### Calculated mean nearest-neighbour distance and formation energy of crystals that contain titanium

The table reports mean nearest-neighbour distance and formation energy for 14 crystals that contain titanium. These values were not measured but calculated, with AM05 in SIESTA 5.4.2.

| crystal | mean nearest-neighbour distance (Å) | formation energy (eV/atom) |
|---|---|---|
| TiCu (P4/nmm) | 2.56 | -0.14 |
| Ti2WSi2 (P4/mbm) | 2.46 | -0.77 |
| TiGe2O6 (C222) | 1.76 | -2.01 |
| Ti5Te8 (C2/m) | 2.73 | -0.75 |
| LiTi2S4 (spinel) | 2.36 | -1.47 |
| TiPbSO2 (P4mm) | 2.15 | -1.90 |
| Ti2AlCu (P4mm) | 2.65 | -0.23 |
| HfTi2TaN4 (P2/m) | 2.15 | -1.87 |
| Ti4SN4O (Cm) | 1.91 | -1.68 |
| TiGeO4 (Pmmm) | 1.92 | -2.41 |
| SrTiN2 (P4/nmm) | 2.07 | -1.66 |
| Ti3Nb3Si2C4 (P3m1) | 2.23 | -0.81 |
| TiTaZnSi (Fmmm) | 2.73 | -0.35 |
| BaTiS3 (P4mm) | 2.54 | -1.75 |

The formation energy of TiCu is -0.14 eV/atom, that of BaTiS3 is -1.75 eV/atom, although their mean nearest-neighbour distances are close, at 2.56 Å and 2.54 Å. Crystals with a larger mean nearest-neighbour distance tend to have a higher formation energy as well. The tendency does not hold for TiPbSO2 and Ti4SN4O. With a mean nearest-neighbour distance of 2.15 Å, TiPbSO2 exceeds Ti4SN4O (1.91 Å), but its formation energy, -1.90 eV/atom, is lower than that of Ti4SN4O, -1.68 eV/atom.